Computed minimum direct gaps for crystals that contain zirconium

Here are the minimum direct gaps of 16 crystals that contain zirconium, as obtained from PBE calculations with GPAW. These runs start from structures that had already been relaxed with PBEsol. Unlike the other columns, the mean atomic mass comes from the formula, not from the calculations.

```
crystal	structure	minimum direct gap (eV)	mean atomic mass (u)
ZrHfO4	I4_1/a	4.301	55.62
Zr3HfO8	Amm2	4.246	48.35
ZrO2	Pca2_1	4.015	41.07
ZrHf3O8	P2/m	3.826	62.89
Ba2SrZr3O9	Cmmm	3.491	52.00
ZrSi5N8	I-4	3.420	24.55
Zr2HfTiO8	C222	3.058	44.73
ZrTiO4	P2_1/m	2.921	33.85
PbZrO3	Pnma	2.659	69.28
Sr2ZrTiO6	Fm-3m	2.515	41.03
Zr3GeO8	Cmmm	2.389	39.52
Zr3Ge3N8	R3	2.386	43.12
Zr3Si3N8	C2	1.494	33.57
Zr3HfS8	P-4m2	0.827	59.05
ZrS2	P4_2/nmc	0.807	51.78
Zr3TiSe8	I-42m	0.350	79.44
```

Of all entries, ZrHfO4 has the largest minimum direct gap (4.301 eV), while the minimum direct gap of Zr3TiSe8 is smallest (0.350 eV). The mean atomic mass does not follow the minimum direct gap in any clear way across these crystals. Averaged over the 10 entries that contain oxygen, the minimum direct gap is 3.342 eV. The remaining crystals average 1.547 eV.